Films with (100) faces: mean nearest-neighbour distance and band gap

This table gives mean nearest-neighbour distance and band gap for 7 films with (100) faces, all values calculated with PBE+D3 in SIESTA.

```
crystal         crystal structure                     film  mean nearest-neighbour distance (Å)  band gap (eV)
CdSO4(100)                 Pmn2_1                   13.2 Å                               1.6369          2.571
CaHgF4(100)                  Cmmm                   10.9 Å                               2.2645          1.988
AlGa4As4P(100)              I-4m2                    8.0 Å                               2.4462          1.137
AgP2(100)                  P2_1/c                   11.3 Å                               2.2955          1.045
NaZnP(100)                 P4/nmm                   10.0 Å                               2.5793          0.672
Sn4SeO7(100)                    –  11 Å, Se at the surface                               2.1504          0.000
Sn4SO7(100)                     –   11 Å, S at the surface                               2.1369          0.000
```

Mean nearest-neighbour distance and band gap are not clearly related in these crystals.